This table records the shear modulus, elastic constant C33 and lattice parameter a calculated for 14 crystals with the wurtzite structure. CP2K was used with PBE throughout.

| crystal | shear modulus (GPa) | C33 (GPa) | a (Å) |
|---|---|---|---|
| SiC | 191.1 | 542.8 | 3.09 |
| BP | 164.2 | 450.8 | 3.20 |
| ZnO | 40.2 | 197.0 | 3.29 |
| CdO | 18.4 | 102.8 | 3.69 |
| ZnS | 32.3 | 135.5 | 3.85 |
| AlP | 46.8 | 171.0 | 3.89 |
| SiGe | 55.9 | 178.3 | 3.95 |
| ZnSe | 26.4 | 110.3 | 4.06 |
| CdS | 17.2 | 86.1 | 4.21 |
| SiSn | 38.2 | 125.7 | 4.29 |
| InAs | 24.3 | 97.5 | 4.38 |
| CdSe | 14.7 | 74.4 | 4.40 |
| InSb | 18.8 | 74.4 | 4.69 |
| InBi | 13.6 | 60.5 | 4.84 |

The calculated lattice parameter a was largest for InBi (4.84 Å) and smallest for SiC (3.09 Å). In most cases, a higher elastic constant C33 went with a smaller lattice parameter a. One counterexample was SiGe, whose elastic constant C33 of 178.3 GPa was higher than that of CdO, at 102.8 GPa. Its lattice parameter a, 3.95 Å, was nevertheless larger than the 3.69 Å found for CdO.